Results for sulfur vacancies in crystals that contain sulfur: defect formation energy, outward shift of the neighbours and maximum shift of a host atom

Calculated defect formation energy, outward shift of the neighbours and maximum shift of a host atom (method PBEsol, code Quantum ESPRESSO) are tabulated for 9 sulfur vacancies in crystals that contain sulfur.

| crystal | crystal structure | defect | defect formation energy (eV) | mean outward shift of neighbours (Å) | max. shift of a host atom (Å) |
|---|---|---|---|---|---|
| CdZnS2 | R3m | S vacancy (next to 3 Cd and 1 Zn), cell of 27 atoms | 1.922 | −0.300 | 0.579 |
| Al2S3 | R-3c | S vacancy, cell of 29 atoms | 2.003 | −0.191 | 0.541 |
| Zn2Cd2SeS3 | Pm | S vacancy (site 1 of 3), cell of 31 atoms | 2.095 | −0.302 | 0.626 |
| Pb2SeS | R-3m | S vacancy, cell of 27 atoms | 2.110 | −0.057 | 0.064 |
| Pb3SeS2 | I4/mmm | S vacancy, cell of 29 atoms | 2.200 | −0.077 | 0.395 |
| Cd3Hg3Se4S2 | P3m1 | S vacancy (next to 4 Cd), cell of 35 atoms | 2.784 | −0.346 | 0.840 |
| Zn2TeS | R3m | S vacancy, cell of 27 atoms | 3.284 | 0.057 | 0.781 |
| HfSiS | P4/nmm | S vacancy, cell of 23 atoms | 3.690 | 0.010 | 0.053 |
| BaS | rock salt | S vacancy, cell of 31 atoms | 4.372 | 0.073 | 0.073 |

Across the table, outward shift of the neighbours and defect formation energy largely rise together. Compare the S vacancy in Al2S3 and the S vacancy in Cd3Hg3Se4S2: outward shift of the neighbours −0.191 Å and −0.346 Å, defect formation energy 2.003 eV and 2.784 eV. Despite the larger outward shift of the neighbours, the S vacancy in Al2S3 has the lower defect formation energy.

Of the entries, 4 contain selenium. Their mean defect formation energy is 2.297 eV, compared with 3.054 eV for the remainder. The defect formation energy ranges from 1.922 eV for the S vacancy in CdZnS2 to 4.372 eV for the S vacancy in BaS.

Neutral defects only. The reference for exchanged atoms is the pure elements.